### Crystals that contain copper: volume per atom and density

For 16 crystals that contain copper we list here the volume per atom and density, which were obtained from calculations with MS1, carried out in VASP. Of the quantities in the table, only the mean atomic mass is not a calculated result, being given by the formula of each crystal.

```json
[
  {"crystal": "BaCuSb (P6_3/mmc)", "mean atomic mass (u)": 107.5, "volume per atom (Å³)": 29.07, "density (g/cm³)": 6.14},
  {"crystal": "CdCu2SiTe4 (I-42m)", "mean atomic mass (u)": 97.2, "volume per atom (Å³)": 27.60, "density (g/cm³)": 5.85},
  {"crystal": "CuPd (CsCl type)", "mean atomic mass (u)": 85.0, "volume per atom (Å³)": 12.99, "density (g/cm³)": 10.86},
  {"crystal": "Cu2Sn (P4/nmm)", "mean atomic mass (u)": 81.9, "volume per atom (Å³)": 15.35, "density (g/cm³)": 8.87},
  {"crystal": "InCu2 (P4/nmm)", "mean atomic mass (u)": 80.6, "volume per atom (Å³)": 15.13, "density (g/cm³)": 8.85},
  {"crystal": "Cu2Ag (Immm)", "mean atomic mass (u)": 78.3, "volume per atom (Å³)": 13.21, "density (g/cm³)": 9.84},
  {"crystal": "Al2CuIr (Heusler)", "mean atomic mass (u)": 77.4, "volume per atom (Å³)": 13.25, "density (g/cm³)": 9.70},
  {"crystal": "Cu2Rh (Immm)", "mean atomic mass (u)": 76.7, "volume per atom (Å³)": 12.22, "density (g/cm³)": 10.42},
  {"crystal": "Cu2Ru (Immm)", "mean atomic mass (u)": 76.1, "volume per atom (Å³)": 12.16, "density (g/cm³)": 10.38},
  {"crystal": "Ga2Cu2Se3S (C2)", "mean atomic mass (u)": 66.9, "volume per atom (Å³)": 21.11, "density (g/cm³)": 5.27},
  {"crystal": "Ti2CuMo (P4/mmm)", "mean atomic mass (u)": 63.8, "volume per atom (Å³)": 15.07, "density (g/cm³)": 7.03},
  {"crystal": "ZnCuAgSnS4 (I-4)", "mean atomic mass (u)": 60.5, "volume per atom (Å³)": 21.56, "density (g/cm³)": 4.66},
  {"crystal": "LaCuO2 (R-3m)", "mean atomic mass (u)": 58.6, "volume per atom (Å³)": 18.16, "density (g/cm³)": 5.36},
  {"crystal": "Cu2ZnSnS4 (I-4)", "mean atomic mass (u)": 54.9, "volume per atom (Å³)": 20.06, "density (g/cm³)": 4.55},
  {"crystal": "AlCu3 (Fm-3m)", "mean atomic mass (u)": 54.4, "volume per atom (Å³)": 11.96, "density (g/cm³)": 7.55},
  {"crystal": "Al3Cu2Ru (P4/mmm)", "mean atomic mass (u)": 51.5, "volume per atom (Å³)": 13.07, "density (g/cm³)": 6.55}
]
```

The volume per atom and the density tend to run in opposite directions: where the volume per atom is larger, the density is mostly lower. A departure from this tendency is seen for BaCuSb and Cu2ZnSnS4. Of the two, BaCuSb has the larger volume per atom, 29.07 Å³ compared with 20.06 Å³, whereas its density, 6.14 g/cm³, is higher than the 4.55 g/cm³ of Cu2ZnSnS4. Density is the ratio of mean atomic mass to volume per atom, and in the comparison of BaCuSb with Cu2ZnSnS4 the numerator decides the matter. The atoms of BaCuSb weigh 107.5 u on average, against 54.9 u for Cu2ZnSnS4, which more than offsets the larger volume per atom of BaCuSb. The comparison of Cu2Sn with Al3Cu2Ru also runs against the trend. With a volume per atom of 15.35 Å³, Cu2Sn exceeds the 13.07 Å³ of Al3Cu2Ru and thus has the larger volume per atom, but its density (8.87 g/cm³) is higher than the value of 6.55 g/cm³ obtained for Al3Cu2Ru. The greater density of Cu2Sn may seem surprising, given that its atoms occupy more room than those of Al3Cu2Ru. The explanation lies wholly in the mean atomic mass, which is 81.9 u for Cu2Sn and only 51.5 u for Al3Cu2Ru, and density is simply this mass divided by the volume per atom. The 3 crystals that contain aluminium have a mean volume per atom of 12.76 Å³, whereas the others average 17.98 Å³. Among these crystals the volume per atom is largest for BaCuSb, at 29.07 Å³, and smallest for AlCu3, at 11.96 Å³. Although the volume per atom of CuPd (12.99 Å³) is close to that of Al3Cu2Ru (13.07 Å³), the two are clearly apart in density, with 10.86 g/cm³ against 6.55 g/cm³.